We calculated the elastic constant C11 and Young's modulus of 13 crystals that contain oxygen with PET-MAD-S 1.6, using UPET, and collect the results here. Only the mean atomic mass is not a calculated result. It is obtained from the chemical formula.

| crystal | C11 (GPa) | Young's modulus (GPa) | mean atomic mass (u) |
|---|---|---|---|
| BaSnO3 (cubic perovskite) | 295.56 | 254.1 | 60.8 |
| SrZrO3 (cubic perovskite) | 331.93 | 235.0 | 45.4 |
| MgTiO3 (R-3) | 320.90 | 232.6 | 24.0 |
| Mg4Sb2O9 (P-3c1) | 287.87 | 231.6 | 32.3 |
| Li2NbBiO6 (R3) | 219.41 | 203.7 | 41.2 |
| Li2ZrWO6 (R3) | 209.31 | 190.2 | 38.5 |
| MgCdSn2O6 (R3) | 294.76 | 174.3 | 47.0 |
| Ba2HfO4 (I4/mmm) | 238.61 | 164.4 | 73.9 |
| BPO4 (I-4) | 147.75 | 138.9 | 17.6 |
| BaO (rock salt) | 130.81 | 103.7 | 76.7 |
| Zn4WO7 (F-43m) | 177.77 | 99.2 | 46.4 |
| InAgO2 (R-3m) | 170.92 | 77.4 | 63.7 |
| CdO (zinc blende) | 113.32 | 38.9 | 64.2 |

The Young's modulus is highest for BaSnO3, with 254.1 GPa, and lowest for CdO, with 38.9 GPa. If you sort the crystals by Young's modulus, the elastic constant C11 mostly increases along with it, though a few crystals break the pattern. One exception is Li2NbBiO6, with a Young's modulus of 203.7 GPa and an elastic constant C11 of 219.41 GPa, compared with MgCdSn2O6, with a Young's modulus of 174.3 GPa and an elastic constant C11 of 294.76 GPa. Its Young's modulus is higher, but its elastic constant C11 is lower.

One caution: calculations of this type do not show which of these crystals can be made, and some of them exist only on paper.